We use VASP to calculate, with rSCAN, the density of states near the Fermi level, net spin moment per atom and degree of spin polarisation near the Fermi level of 13 crystals of space group P4/mmm that contain iron. The table collects the results. The structures come from an earlier relaxation with PBEsol.

| crystal | DOS within 0.2 eV of the Fermi level (states/eV per atom) | net moment per atom (μB) | degree of spin polarisation (%) |
|---|---|---|---|
| Fe5Ni2Pt3 | 0.65 | 1.7 | 54 |
| Fe3Co | 0.35 | 2.4 | 30 |
| FeNi6Pt | 1.01 | 0.9 | 68 |
| FeCuPt2 | 0.63 | 1.0 | 56 |
| Fe3Pt | 0.68 | 2.3 | 65 |
| FeNiPt2 | 0.58 | 1.3 | 53 |
| Sr2FeRuO6 | 0.18 | 0.7 | 26 |
| FeCoNiPt | 0.50 | 1.5 | 39 |
| FeNiPdPt | 0.63 | 1.2 | 54 |
| MnFe2Ni3 | 0.55 | 1.8 | 42 |
| MnFePd6 | 0.63 | 1.2 | 35 |
| LiFePt2 | 0.60 | 1.0 | 53 |
| MnFe3 | 0.63 | 1.9 | 31 |

The degree of spin polarisation near the Fermi level and the density of states near the Fermi level mostly go up together in this table. The tendency fails for FeNiPt2 against MnFePd6: the degree of spin polarisation near the Fermi level of FeNiPt2 is higher (53 % versus 35 %), and still its density of states near the Fermi level is lower (0.58 states/eV per atom versus 0.63 states/eV per atom).